For 15 crystals that contain tellurium, mean nearest-neighbour distance, band gap, density and density of states near the Fermi level were calculated with WC, using SIESTA. The results are tabulated below.

```
crystal      structure  mean nearest-neighbour distance (Å)  band gap (eV)  density (g/cm³)  DOS within 0.2 eV of the Fermi level (states/eV per atom)
Zn3TeSe2         P-3m1                               2.6654          0.000              6.8                                                       0.21
Cd3TeSe2         P-3m1                               2.8447          0.000              7.3                                                       0.21
Mn2Cd2Te3Se       P3m1                               2.8554          0.000              6.8                                                       0.28
ZrWTe8            P422                               2.8755          0.000              7.3                                                       0.29
BaCrTeS           Pmm2                               2.6708          0.000              5.2                                                       0.31
SbTe2I            Pmma                               2.9298          0.000              6.0                                                       0.31
Mn2Zn2Te3Se       P3m1                               2.7904          0.000              6.6                                                       0.32
Al2TeS          P4/mmm                               2.7767          0.000              4.1                                                       0.34
HgTe         NiAs type                               2.9971          0.000             10.1                                                       0.35
AsTe2I            Pmma                               2.8578          0.000              6.0                                                       0.40
Cu3Te2            P4mm                               2.5953          0.000              7.8                                                       0.40
BaTiTe3       P6_3/mmc                               2.9680          0.000              6.1                                                       0.49
TaTeF2          P4/mmm                               2.1814          0.000              6.6                                                       0.50
Ni6SbTe2          I4mm                               2.5554          0.000              8.9                                                       0.77
VTeF2           P4/mmm                               2.0924          0.000              4.7                                                       0.87
```

HgTe has the highest density, 10.1 g/cm³. Al2TeS has the lowest, 4.1 g/cm³. The table gives no clear connection between density of states near the Fermi level and density. Band gaps from WC are usually smaller than measured ones.